Let us work through a set of 7 oxygen-doped crystals. Their maximum gap near the Fermi level and substitution energy were calculated with Quantum ESPRESSO at the PBE level and are listed below.

| crystal | crystal structure | defect | max. gap near the Fermi level (eV) | substitution energy (eV) |
|---|---|---|---|---|
| Al2GaIn2N5 | R3m | O-doped, cell of 30 atoms | 0.3 | -1.586 |
| GaN | wurtzite | O-doped, cell of 36 atoms | 1.5 | -0.865 |
| Ge3N4 | P6_3/m | O-doped, cell of 28 atoms | 1.3 | -0.632 |
| MgF2 | P4_2/mnm | O-doped, +1.5% biaxial strain in the (001) plane, cell of 24 atoms | 4.4 | 3.863 |
| Ca3PbF8 | Cmmm | O-doped, cell of 24 atoms | 3.9 | 3.708 |
| Ge2SiN4 | I-42d | O-doped, cell of 28 atoms | 1.2 | -0.609 |
| Si2GeN4 | P2_1/m | O-doped, cell of 28 atoms | 2.0 | -0.150 |

- Reading down the maximum gap near the Fermi level column, O-doped MgF2 has the largest value at 4.4 eV, and O-doped Al2GaIn2N5 has the smallest at 0.3 eV.
- Comparing the columns, crystals with a larger maximum gap near the Fermi level mostly have a higher substitution energy as well.
- A departure from this is found for O-doped GaN and O-doped Ge2SiN4. Although the maximum gap near the Fermi level of O-doped GaN is larger (1.5 eV versus 1.2 eV), its substitution energy is lower (-0.865 eV versus -0.609 eV).